The table below collects the effective electron masses for 12 crystals that contain gallium, computed with PBE+D3 in CP2K. One thing to keep in mind is that the structures were relaxed beforehand with a different method, PBE+D3(BJ). Unlike the other columns, the mean atomic mass follows from the formula alone.

| crystal | mean atomic mass (u) | electron mass (mₑ) |
|---|---|---|
| GaB5P2N4 (Cm) | 20.15 | 0.84 |
| GaB5PN5 (Amm2) | 18.73 | 0.48 |
| Al3Ga5Se8 (P3m1) | 66.33 | 0.48 |
| Ca3Ga2Cl2O5 (I4/mmm) | 34.21 | 0.39 |
| GaAgBr4 (C2/m) | 82.87 | 0.35 |
| Ga2In4Se3S3 (Cm) | 77.65 | 0.24 |
| Ga8Te3Se3S2 (Cm) | 77.60 | 0.13 |
| GaIn3Se2S2 (P3m1) | 79.53 | 0.11 |
| GaSe (P-6m2) | 74.35 | 0.10 |
| Ga3InSe4 (Cm) | 79.98 | 0.09 |
| Ga5In3TeSe7 (Cm) | 85.84 | 0.09 |
| GaIn3Se4 (Pm) | 91.26 | 0.07 |

On the whole, effective electron mass and mean atomic mass pull in opposite directions, in the sense that crystals whose effective electron mass is larger mostly have a lower mean atomic mass. Take GaAgBr4 and GaSe, though. The effective electron mass of GaAgBr4 is larger, 0.35 mₑ to 0.10 mₑ, but its mean atomic mass, at 82.87 u, is higher than the 74.35 u of GaSe. Averaging the effective electron mass over the 8 crystals that contain selenium gives 0.16 mₑ. Over the others it gives 0.52 mₑ.